The table below lists the density and volume per atom of 13 crystals that contain oxygen. All values were calculated with HSE12 in the unnamed code.

\begin{tabular}{lrrr}
\hline
crystal & structure & density (g/cm³) & volume per atom (Å³) \\
\hline
TeO3 & R-3c & 6.4 & 11.421 \\
Y2O3 & P-3m1 & 5.6 & 13.392 \\
W18O49 & P2/m & 7.8 & 12.990 \\
Mg2NbO3 & P-3m1 & 5.5 & 9.550 \\
WSi3O8 & Immm & 6.4 & 8.577 \\
Ru3WO8 & Immm & 8.0 & 10.583 \\
Ir3WO8 & Immm & 11.4 & 10.748 \\
Hf3WO8 & Immm & 9.6 & 12.251 \\
Mg2TaO3 & P-3m1 & 8.0 & 9.589 \\
Mg2VO3 & C2/m & 4.3 & 9.449 \\
Cd2Ag3BiO6 & C2/m & 7.5 & 15.647 \\
CaO & rock salt & 3.4 & 13.736 \\
Ti3WO8 & Immm & 6.0 & 10.525 \\
\hline
\end{tabular}

The volume per atom ranges from 8.577 Å³ for WSi3O8 to 15.647 Å³ for Cd2Ag3BiO6. Sorting the table by density does not bring the volume per atom into any recognizable order.

Density here is computed as the mean atomic mass in u divided by the volume per atom in Å³, and then multiplied by 1.6605 to express it in g/cm³. Although the density of Y2O3 (5.6 g/cm³) is close to that of Mg2NbO3 (5.5 g/cm³), their volumes per atom differ clearly, at 13.392 Å³ and 9.550 Å³. Of the crystals in the table, 3 contain magnesium. Their mean volume per atom is 9.529 Å³, while the others average 11.987 Å³.